The table lists the Debye temperature, density, elastic constant C12 and formation energy of 9 crystals that contain tantalum, calculated with PET-OMat-S in UPET 0.3.1.

```
crystal            elastic Debye temperature (K)  density (g/cm³)  C12 (GPa)  formation energy (eV/atom)
Ta3V2CrC6 (P-6)                              490              9.8     238.84                      -0.026
ZrTaAlC (P6_3mc)                             460              8.1      81.07                      -0.645
TaAl2Ru3 (P4/mmm)                            449             10.3     146.92                      -0.656
Zr2TaSi2 (P4/mbm)                            442              7.9      93.29                      -0.842
Ta3NbCo8 (R3m)                               438             12.1     136.95                      -0.208
Ta3Co3SiGe2 (P-6)                            373             11.8     138.85                      -0.428
ZrTaC (P3m1)                                 356             10.2      82.11                      -0.589
MgTaPt2 (P4/mmm)                             300             15.3      80.91                      -0.745
TaNbW2 (P4/mmm)                              258             15.6     203.98                      -0.051
```

The highest elastic constant C12 in the table belongs to Ta3V2CrC6 (238.84 GPa), the lowest to MgTaPt2 (80.91 GPa). Crystals with a higher formation energy mostly have a higher elastic constant C12 as well, though not without exception. Against this tendency, ZrTaAlC combines a higher formation energy than Zr2TaSi2 (-0.645 eV/atom against -0.842 eV/atom) with an elastic constant C12 that is lower (81.07 GPa against 93.29 GPa). Ta3NbCo8 and TaAl2Ru3 also break the tendency: Ta3NbCo8 has the higher formation energy, -0.208 eV/atom compared with -0.656 eV/atom, while its elastic constant C12 of 136.95 GPa is lower than the 146.92 GPa of TaAl2Ru3.